**Calculated shear modulus, Poisson's ratio and mean nearest-neighbour distance of crystals that contain niobium**

Using the unnamed code, I obtained the shear modulus, Poisson's ratio and mean nearest-neighbour distance of 10 crystals that contain niobium at the rVV10 level. These calculated values are listed in the table.

```
crystal    structure  shear modulus (GPa)  Poisson's ratio  mean nearest-neighbour distance (Å)
Hf3NbS8        P-3m1                 26.8             0.23                                 2.54
TiNbSe        P4/nmm                 39.4             0.25                                 2.69
TaNbS4         P-3m1                 31.0             0.26                                 2.50
NbMoS4          C2/m                 28.4             0.28                                 2.45
NbReMo2S8      P-6m2                 26.2             0.29                                 2.45
NbSn3S8        P-3m1                 18.3             0.29                                 2.56
NbPt3S8        P-3m1                 23.0             0.29                                 2.45
NbTe2       P6_3/mmc                 17.2             0.30                                 2.84
NbSe2       P6_3/mmc                 18.6             0.32                                 2.64
NbS2        P6_3/mmc                 20.5             0.32                                 2.50
```

I observe a general tendency for the Poisson's ratio to be lower in crystals whose shear modulus is higher, with some exceptions. I find a departure from this tendency in TaNbS4 and Hf3NbS8. The shear modulus is 31.0 GPa for TaNbS4 and 26.8 GPa for Hf3NbS8, so it is higher for TaNbS4, yet the Poisson's ratio of TaNbS4, 0.26, is higher than the 0.23 of Hf3NbS8.